**Maximum atomic spin moments of crystals of two elements from calculation**

Calculations with PBE in FLEUR MaX-R8.1 supply the maximum atomic spin moments of the 18 crystals of two elements gathered in the following table. The structures used here had been relaxed beforehand with PBEsol. As for the mean atomic mass, it follows from the formula and involves no calculation.

| crystal | structure | mean atomic mass (u) | max. spin moment of an atom (μB) |
|---|---|---|---|
| NiAg | R-3m | 83 | 0.3 |
| GaNi3 | Cu3Au type | 61 | 0.3 |
| Ni3Pd | Cmmm | 71 | 0.8 |
| Tl3Co | P4_2/mnm | 168 | 0.9 |
| FeAs | Pnma | 65 | 0.9 |
| ZnCo | P6/mmm | 62 | 1.3 |
| MnW | Cmmm | 119 | 1.5 |
| CoCu2 | CdI2 type | 62 | 1.5 |
| Mn3Al | I4/mmm | 48 | 2.5 |
| Fe3Pb | Fm-3m | 94 | 2.6 |
| MnCo3 | R-3m | 58 | 2.6 |
| MnNi | P4/mmm | 57 | 2.7 |
| FeAg3 | Cu3Au type | 95 | 2.9 |
| FePd3 | Cu3Au type | 94 | 3.3 |
| Fe3O4 | Fd-3m | 33 | 3.4 |
| MnTe | NiAs type | 91 | 3.8 |
| EuAg5 | P6/mmm | 115 | 6.8 |
| EuTe | rock salt | 140 | 6.8 |

No clear connection between the mean atomic mass and the maximum atomic spin moment appears in these data. For the 4 crystals that contain nickel, the maximum atomic spin moment averages 1.0 μB, whereas the other crystals average 2.9 μB.